## Computed net spin moment per atom, work function and density of states near the Fermi level of films that contain iron

We computed net spin moment per atom, work function and density of states near the Fermi level with PBE in GPAW for 7 films that contain iron, and the table gives the results. The structures used here had already been relaxed with PBEsol.

| crystal | crystal structure | film | net moment per atom (μB) | work function (eV) | DOS within 0.2 eV of the Fermi level (states/eV per atom) |
|---|---|---|---|---|---|
| MgFeCuMo(110) | P4mm | 7.5 Å | 0.65 | 3.953 | 0.76 |
| FeNi(110) | – | 9 Å, Fe at the surface | 1.69 | 4.622 | 0.89 |
| FeCoB(110) | Fmmm | 3.6 Å | 1.09 | 4.043 | 0.82 |
| InFeCo2(110) | Heusler | 6.2 Å | 1.32 | 4.361 | 0.92 |
| FeB(001) | Pnma | 5.9 Å | 0.87 | 4.725 | 0.59 |
| Fe3Co(010) | Cmmm | 4.0 Å | 2.47 | 3.707 | 0.93 |
| FePt(101) | P4/mmm | 10.9 Å | 1.65 | 5.050 | 0.82 |

Looking at the net spin moment per atom, Fe3Co(010) sits at the top with 2.47 μB, while MgFeCuMo(110) is at the bottom with 0.65 μB. The net spin moment per atom and the density of states near the Fermi level move in the same direction for most of these crystals, with a larger net spin moment per atom generally meaning a higher density of states near the Fermi level. The tendency does not hold for FeNi(110) and InFeCo2(110). The net spin moment per atom is 1.69 μB for FeNi(110) and 1.32 μB for InFeCo2(110), while the density of states near the Fermi level is 0.89 states/eV per atom and 0.92 states/eV per atom respectively, so the density of states near the Fermi level of FeNi(110) is lower.